# Calculated density and mean nearest-neighbour distance of crystals of space group P4/mmm

The table below lists the density and mean nearest-neighbour distance of 10 crystals of space group P4/mmm, as calculated with PET-OMat-S+D3(BJ) in UPET. The mean atomic mass in the table is not a result of the calculations but follows from the formula.

| crystal | density (g/cm³) | mean nearest-neighbour distance (Å) | mean atomic mass (u) |
|---|---|---|---|
| CsNaPb2Cl6 | 3.513 | 3.077 | 78 |
| CsNaPb2Br6 | 4.114 | 3.215 | 105 |
| Sr2SeS | 4.171 | 3.054 | 72 |
| CsRbSn2I6 | 4.265 | 3.345 | 122 |
| CsNaPb2I6 | 4.359 | 3.414 | 133 |
| CsPbBr2Cl | 4.461 | 3.137 | 107 |
| MgZrAl2O6 | 4.613 | 1.956 | 27 |
| KLaTi2O6 | 5.132 | 2.101 | 37 |
| LuBi2ClO4 | 8.890 | 2.382 | 87 |
| TaAlPb2O6 | 9.671 | 2.092 | 72 |

Of the crystals listed, CsNaPb2I6 has the largest mean nearest-neighbour distance, at 3.414 Å, and MgZrAl2O6 the smallest, at 1.956 Å. A larger mean nearest-neighbour distance tends to go with a higher mean atomic mass in this table. An exception is found in CsNaPb2Cl6 and LuBi2ClO4: CsNaPb2Cl6 has the larger mean nearest-neighbour distance of the two (3.077 Å against 2.382 Å), yet its mean atomic mass is lower than that of LuBi2ClO4 (78 u against 87 u).